For 13 crystals of two elements, we calculate the formation energies with rVV10, running the calculations in the unnamed plane-wave code, and collect the results in the table below. The mean atomic mass does not come from the calculations. It follows directly from the chemical formula.

| crystal | formation energy (eV/atom) | mean atomic mass (u) |
|---|---|---|
| LiCl (CsCl type) | -1.754 | 21.20 |
| GaAs (rock salt) | 0.009 | 72.32 |
| Be5Au (F-43m) | -0.035 | 40.34 |
| Na2Te (antifluorite) | -0.948 | 57.86 |
| KCl (zinc blende) | -2.000 | 37.27 |
| MgSe (zinc blende) | -1.269 | 51.64 |
| KF (CsCl type) | -2.811 | 29.05 |
| PbSe (zinc blende) | -0.305 | 143.09 |
| TaC (rock salt) | -0.516 | 96.48 |
| CdS (rock salt) | -0.580 | 72.23 |
| NaCl (zinc blende) | -1.898 | 29.22 |
| LiF (zinc blende) | -3.083 | 12.97 |
| RhAl (CsCl type) | -1.042 | 64.95 |

Crystals with a higher formation energy mostly have a higher mean atomic mass as well. With a formation energy of -0.035 eV/atom, Be5Au outranks CdS at -0.580 eV/atom. Its mean atomic mass, however, comes out lower: 40.34 u for Be5Au against 72.23 u for CdS. No crystal here has a formation energy above that of GaAs, 0.009 eV/atom, and none falls below that of LiF, -3.083 eV/atom.